Here we compare c-axis product of resistivity and mean free path, c-axis Drude plasma energy and lattice parameter a for 9 crystals of space group R32. The values come from calculations with PBEsol, run in the unnamed code. The calculations do not give the mean atomic mass. It follows directly from the formula.

| crystal | c-axis product of resistivity and mean free path (×10⁻¹⁶ Ω m²) | c-axis Drude plasma energy (eV) | mean atomic mass (u) | a (Å) |
|---|---|---|---|---|
| Al5Mo | 17.1 | 4.379 | 38 | 4.91 |
| InAg5 | 10.1 | 7.871 | 109 | 5.01 |
| TaAl5 | 22.0 | 4.114 | 53 | 5.00 |
| PtRu5 | 5.5 | 6.640 | 117 | 4.68 |
| InCu5 | 7.4 | 8.530 | 72 | 4.55 |
| Si5Sn | 5.5 | 10.595 | 43 | 5.97 |
| Au5Pd | 10.3 | 7.048 | 182 | 4.91 |
| TiAl5 | 14.2 | 3.914 | 30 | 4.99 |
| InAu5 | 9.9 | 7.740 | 183 | 5.02 |

In the series InCu5 7.4 ×10⁻¹⁶ Ω m², InAg5 10.1 ×10⁻¹⁶ Ω m², InAu5 9.9 ×10⁻¹⁶ Ω m², only one element is replaced, down the same group. The c-axis product of resistivity and mean free path goes up at some steps and down at others. There is a tendency here. Crystals with a larger c-axis product of resistivity and mean free path mostly show a lower c-axis Drude plasma energy.

InAg5 goes against this. Its c-axis product of resistivity and mean free path is larger than that of PtRu5, 10.1 ×10⁻¹⁶ Ω m² against 5.5 ×10⁻¹⁶ Ω m². Yet its c-axis Drude plasma energy is higher: 7.871 eV against 6.640 eV. The 3 crystals that contain aluminium have a mean c-axis product of resistivity and mean free path of 17.8 ×10⁻¹⁶ Ω m². The others average 8.1 ×10⁻¹⁶ Ω m².